**Table of mean nearest-neighbour distance and density: crystals of space group Pnma**

Below are 10 crystals of space group Pnma. Their mean nearest-neighbour distance and density come from SevenNet-l3i5+D3(BJ) calculations run in SevenNet 0.13.0. The mean atomic mass is read off the formula, so it does not depend on the calculations.

\begin{tabular}{lrrr}
\hline
crystal & mean nearest-neighbour distance (Å) & density (g/cm³) & mean atomic mass (u) \\
\hline
HfPdSi & 2.552 & 10.965 & 104.3 \\
LiTaO3 & 1.927 & 7.753 & 47.2 \\
In2O3 & 2.146 & 7.549 & 55.5 \\
CdSnO3 & 2.121 & 7.442 & 55.8 \\
CaHfO3 & 2.130 & 6.983 & 53.3 \\
SbSI & 2.712 & 5.374 & 93.6 \\
SrZrO3 & 2.195 & 5.354 & 45.4 \\
Cs2O & 2.726 & 4.960 & 93.9 \\
AsPO4 & 1.594 & 3.731 & 28.3 \\
Rb2S & 3.276 & 3.242 & 67.7 \\
\hline
\end{tabular}

No crystal here has a mean nearest-neighbour distance above that of Rb2S, which is 3.276 Å, and none has one below that of AsPO4, which is 1.594 Å. Crystals with a larger mean nearest-neighbour distance mostly have a higher mean atomic mass as well, though not in every case.

This does not hold for SrZrO3 against CdSnO3. With 2.195 Å its mean nearest-neighbour distance is larger than the 2.121 Å of CdSnO3, but its mean atomic mass is lower: 45.4 u compared with 55.8 u. The same holds for Rb2S against HfPdSi. With 3.276 Å, the mean nearest-neighbour distance of Rb2S is larger than that of HfPdSi (2.552 Å), and still the mean atomic mass of Rb2S, 67.7 u, is lower than that of HfPdSi, 104.3 u.